# Exercise on point defects in crystals that contain fluorine: maximum gap near the Fermi level, outward shift of the neighbours and defect formation energy

The table below lists the maximum gap near the Fermi level, outward shift of the neighbours and defect formation energy of 12 point defects in crystals that contain fluorine, all calculated with r2SCAN in the unnamed plane-wave code.

| crystal | crystal structure | defect | max. gap near the Fermi level (eV) | mean outward shift of neighbours (Å) | defect formation energy (eV) |
|---|---|---|---|---|---|
| Na2BrF | R-3m | Na vacancy, cell of 51 atoms | 4.0 | 0.33 | 3.78 |
| CuGeF6 | P-1 | F vacancy (site 2 of 3), cell of 31 atoms | 1.8 | 0.14 | 3.79 |
| RbMgF3 | cubic perovskite | Mg vacancy, cell of 39 atoms | 8.4 | 0.13 | 13.80 |
| Rb3KH2F2 | I4/mmm | F vacancy, cell of 31 atoms | 2.3 | 0.13 | 6.34 |
| Cs3TeF | Pm-3m | Te vacancy, cell of 34 atoms | 2.1 | 0.07 | 4.50 |
| CsHgF3 | P4/mmm | F vacancy (site 1 of 2), +2% biaxial strain in the (001) plane, cell of 29 atoms | 1.0 | 0.05 | 3.49 |
| CaF2 | fluorite | F vacancy, cell of 23 atoms | 5.8 | 0.01 | 0.67 |
| MgF2 | rutile | F vacancy, cell of 23 atoms | 5.2 | 0.00 | 1.55 |
| CrF3 | R-3c | F vacancy, cell of 31 atoms | 0.5 | −0.01 | 5.20 |
| LuSc2F9 | Cmmm | F vacancy (site 3 of 4), cell of 23 atoms | 4.7 | −0.02 | 6.80 |
| K2SiF6 | Fm-3m | F vacancy, cell of 35 atoms | 5.1 | −0.06 | 6.62 |
| Ba2CuO2F | R-3m | O vacancy, cell of 41 atoms | 1.4 | −0.12 | 5.13 |

The outward shift of the neighbours is largest for the Na vacancy in Na2BrF, at 0.33 Å, and smallest for the O vacancy in Ba2CuO2F, at −0.12 Å. We looked for a link between the outward shift of the neighbours and the defect formation energy in this table and found none that is clear.

Each defect is neutral, and its energy is taken with the pure elements as the source and sink of atoms.